The unnamed code was used with PBEsol to calculate the band gap, electronic permittivity and effective electron mass of the 8 crystals of space group P2_1/c tabulated below.

```
crystal,band gap (eV),electronic relative permittivity,electron mass (mₑ)
TiSiO4,1.5,5.90,1.5
SiGeO4,2.2,4.81,0.3
ScTaPb2O6,2.5,6.74,0.4
ZrSiO4,2.6,4.76,1.0
GeO2,3.1,3.12,0.4
ZrO2,3.6,5.31,1.4
MgSc2GeO6,4.4,4.60,1.6
SiO2,5.6,2.47,0.5
```

Crystals with a larger band gap generally have a lower electronic permittivity, although the pattern is not without exceptions. One counter-example is ZrO2, whose band gap of 3.6 eV is larger than the 2.6 eV of ZrSiO4. Even so, its electronic permittivity is higher, at 5.31 compared with 4.76. SiO2 has the largest band gap of all entries, at 5.6 eV. At the other end is TiSiO4, with 1.5 eV.